# Table of outward shift of the neighbours, defect formation energy, maximum shift of a host atom and density of states near the Fermi level across point defects in crystals that contain bismuth

The following table gives calculated outward shift of the neighbours, defect formation energy, maximum shift of a host atom and density of states near the Fermi level for 15 point defects in crystals that contain bismuth. The calculations used PBEsol and were carried out in the unnamed plane-wave code.

| crystal | crystal structure | defect | mean outward shift of neighbours (Å) | defect formation energy (eV) | max. shift of a host atom (Å) | DOS within 0.4 eV of the Fermi level (states/eV per atom) |
|---|---|---|---|---|---|---|
| La3Pt3Bi4 | I-43d | La vacancy, cell of 39 atoms | -0.05 | 4.6 | 0.166 | 0.79 |
| Ba6Bi3O2 | I4/mmm | O vacancy, cell of 32 atoms | 0.25 | 3.9 | 0.358 | 0.45 |
| YBi | rock salt | Y vacancy, cell of 31 atoms | -0.07 | 3.9 | 0.072 | 0.29 |
| TiNiBi2Se6 | R3 | Bi vacancy (site 2 of 2), cell of 29 atoms | -0.09 | 1.9 | 0.363 | 0.54 |
| Mg2BiO4 | spinel | O vacancy, cell of 27 atoms | 0.12 | 1.2 | 0.232 | 0.20 |
| Ba3FeBi2O9 | P-3m1 | O vacancy (next to 1 Fe), cell of 29 atoms | 0.00 | 1.2 | 0.499 | 0.18 |
| Ag4SnBi | F-43m | Sn vacancy, cell of 23 atoms | -0.03 | 0.8 | 0.489 | 0.35 |
| SnBi | Imm2 | Bi vacancy, +2.4% biaxial strain in the (100) plane, cell of 31 atoms | -0.21 | 0.8 | 1.519 | 0.54 |
| In2Ni6BiSb | Pmm2 | Ni vacancy (next to 2 Bi, 3 In, 5 Ni and 1 Sb), cell of 29 atoms | 0.01 | 0.6 | 0.151 | 0.61 |
| InAu3BiSb | P2_1/m | Bi vacancy, cell of 23 atoms | 0.09 | 0.5 | 0.367 | 0.41 |
| IrBiO4 | C2/c | Bi-on-Ir antisite, cell of 36 atoms | 0.19 | 0.1 | 0.259 | 0.51 |
| Li4InAg2Bi | R3m | Li-on-Ag antisite (next to 1 Bi, 3 In and 10 Li), cell of 32 atoms | 0.02 | 0.0 | 0.060 | 0.26 |
| La4Cu3Bi8 | P-4m2 | Cu vacancy (site 2 of 3), cell of 29 atoms | -0.07 | 0.0 | 0.083 | 0.45 |
| Ag3BiTe4 | C2/m | Bi-on-Ag antisite (site 2 of 2), cell of 24 atoms | 0.14 | -0.5 | 0.391 | 0.40 |
| Ca6SiBiN2 | Fm-3m | Bi-on-Si antisite, cell of 40 atoms | 0.05 | -2.2 | 0.054 | 0.39 |

Knowing the maximum shift of a host atom of a crystal in this set does not tell you much about its defect formation energy. Of the crystals listed, the Bi vacancy in SnBi has the largest maximum shift of a host atom (1.519 Å) and the Bi-on-Si antisite in Ca6SiBiN2 has the smallest maximum shift of a host atom (0.054 Å).

The defect energies are for neutral defects, with atoms exchanged against the pure elements.